## A table of crystals of three elements with density of states near the Fermi level, Debye temperature, minimum optical phonon frequency and Fermi velocity

The density of states near the Fermi level, Debye temperature, minimum optical phonon frequency and Fermi velocity below are computed values. We got them with PBE in VASP, for 8 crystals of three elements.

```
crystal     structure  DOS within 0.2 eV of the Fermi level (states/eV per atom)  elastic Debye temperature (K)  min. optical phonon at Γ (cm⁻¹)  mean Fermi velocity (×10⁵ m/s)
CoMoSi   half-Heusler                                                        1.3                            467                           260.84                            1.81
AlMoN2           P3m1                                                        0.8                            544                           165.80                            2.27
HfTaC2         P4/mmm                                                        0.3                            571                           157.72                            7.87
Ti2ZnPd          P4mm                                                        0.7                            366                           146.60                            3.04
ZrTaSi2          R-3m                                                        0.6                            349                           136.47                            4.27
ScHfRu2        P4/mmm                                                        0.5                            360                           108.94                            6.12
ZnNi2Re          Pmmm                                                        0.8                            358                            93.18                            2.61
La2ZnAu        P4/mmm                                                        0.9                            177                            58.42                            3.34
```

Put the Debye temperature next to the minimum optical phonon frequency. Mostly, when one goes up, so does the other. But look at HfTaC2 and CoMoSi. HfTaC2 has the higher Debye temperature, 571 K against 467 K. Yet its minimum optical phonon frequency is lower: 157.72 cm⁻¹ against 260.84 cm⁻¹.